Crystals of space group P3m1: elastic constant C33, maximum zone-centre phonon frequency without LO shift, elastic constant C12 and Poisson's ratio

Below are the elastic constant C33, maximum zone-centre phonon frequency without LO shift, elastic constant C12 and Poisson's ratio of 13 crystals of space group P3m1. All values were calculated with PET-MAD-S 1.6 using UPET.

| crystal | C33 (GPa) | max. phonon at Γ, no LO shift (cm⁻¹) | C12 (GPa) | Poisson's ratio |
|---|---|---|---|---|
| Na2LiBr2Cl | 44.3 | 298.98 | 20 | 0.29 |
| Mg3Te2Se | 68.0 | 312.35 | 28 | 0.33 |
| MgZn3Te2Se2 | 97.8 | 323.34 | 32 | 0.30 |
| ZnHgTeSe | 95.4 | 203.14 | 36 | 0.32 |
| LuMgCuAs2 | 91.1 | 309.23 | 43 | 0.23 |
| AlGa5As2P4 | 177.2 | 466.89 | 47 | 0.24 |
| GaB2P3 | 324.8 | 757.85 | 50 | 0.19 |
| Si2Ge2SnC | 190.0 | 741.89 | 52 | 0.24 |
| BeCd3SeS3 | 127.8 | 546.08 | 54 | 0.40 |
| ScAlBiN3 | 374.1 | 627.55 | 134 | 0.28 |
| TiMoN2 | 507.6 | 701.68 | 134 | 0.43 |
| ScAlGaN3 | 534.1 | 740.65 | 142 | 0.24 |
| Sc2AlGa3N6 | 511.6 | 741.53 | 148 | 0.26 |

Where the elastic constant C12 is higher, the elastic constant C33 is usually higher too. The trend does not hold for LuMgCuAs2 compared with MgZn3Te2Se2. With 43 GPa against 32 GPa, LuMgCuAs2 has the higher elastic constant C12, but its elastic constant C33 of 91.1 GPa is lower than that of MgZn3Te2Se2, which is 97.8 GPa.

GaB2P3 and BeCd3SeS3 break the tendency too, since BeCd3SeS3 reaches the higher elastic constant C12 (54 GPa against 50 GPa) but ends up with the lower elastic constant C33 (127.8 GPa against 324.8 GPa). For the 4 crystals that contain nitrogen, the elastic constant C33 comes to 481.9 GPa on average, against 135.2 GPa for the remaining ones. At the top end of the elastic constant C33 column is ScAlGaN3 (534.1 GPa), and at the bottom end is Na2LiBr2Cl (44.3 GPa).